I calculated the volume per atom and c-axis product of resistivity and mean free path of 9 crystals of space group P-3m1 with r2SCAN, using the unnamed plane-wave code, and the values are collected below. I list the mean atomic mass for reference. It comes from the formula, not from the calculations.

```
crystal,mean atomic mass (u),volume per atom (Å³),c-axis product of resistivity and mean free path (×10⁻¹⁶ Ω m²)
HfPdTe4,132.6,29.79,84.612
ZrPdTe4,118.0,29.25,67.554
TiPdTe4,110.8,27.70,53.660
Hf2TiSi3,81.5,18.18,31.108
Al3Ni2Ru,49.9,12.30,10.195
HfNb2CN2,67.4,11.28,10.017
Zr2BC,51.3,13.85,8.023
VMoC2,42.7,9.90,7.589
Ta2W,181.9,17.21,7.117
```

The c-axis product of resistivity and mean free path ranges from 7.117 ×10⁻¹⁶ Ω m² for Ta2W to 84.612 ×10⁻¹⁶ Ω m² for HfPdTe4. In general, where the c-axis product of resistivity and mean free path is larger, the volume per atom tends to be larger too. HfNb2CN2 and Ta2W go against this. HfNb2CN2 has the larger c-axis product of resistivity and mean free path of the two (10.017 ×10⁻¹⁶ Ω m² against 7.117 ×10⁻¹⁶ Ω m²), but its volume per atom of 11.28 Å³ is smaller than the 17.21 Å³ of Ta2W. Along TiPdTe4 53.660 ×10⁻¹⁶ Ω m², ZrPdTe4 67.554 ×10⁻¹⁶ Ω m², HfPdTe4 84.612 ×10⁻¹⁶ Ω m², one element goes down a group of the periodic table and the c-axis product of resistivity and mean free path goes up throughout. The 3 crystals that contain tellurium have a mean c-axis product of resistivity and mean free path of 68.609 ×10⁻¹⁶ Ω m², the others one of 12.341 ×10⁻¹⁶ Ω m².